Computed maximum shift of a host atom, maximum gap near the Fermi level and defect formation energy for aluminium interstitials

For 7 aluminium interstitials, the maximum shift of a host atom, maximum gap near the Fermi level and defect formation energy given below were calculated at the PBE level using VASP.

```
crystal    crystal structure                             defect  max. shift of a host atom (Å)  max. gap near the Fermi level (eV)  defect formation energy (eV)
Mg3Al2N4                C2/c  Al interstitial, cell of 37 atoms                          0.427                                1.82                          5.83
ScAl2GaO6                 R3  Al interstitial, cell of 41 atoms                          0.834                                2.67                          3.95
Al3AsP2                   Cm  Al interstitial, cell of 25 atoms                          0.174                                0.55                          3.50
Al2AsP                   R3m  Al interstitial, cell of 29 atoms                          0.212                                0.61                          3.44
Al4GaAs5                 R3m  Al interstitial, cell of 31 atoms                          0.201                                0.31                          3.32
Al4SbAsP2                 Cm  Al interstitial, cell of 33 atoms                          0.197                                0.58                          2.75
AlSb             zinc blende  Al interstitial, cell of 33 atoms                          0.097                                0.87                          2.65
```

As a rule, though not without exception, the crystals with a higher defect formation energy also show a larger maximum shift of a host atom. The tendency does not hold for the Al interstitial in Al3AsP2 compared with the Al interstitial in Al4GaAs5. Although the defect formation energy of the Al interstitial in Al3AsP2 is higher, 3.50 eV as opposed to 3.32 eV, its maximum shift of a host atom of 0.174 Å is smaller than the 0.201 Å of the Al interstitial in Al4GaAs5. The 4 crystals that contain arsenic have a mean maximum shift of a host atom of 0.196 Å, compared with 0.453 Å for the rest.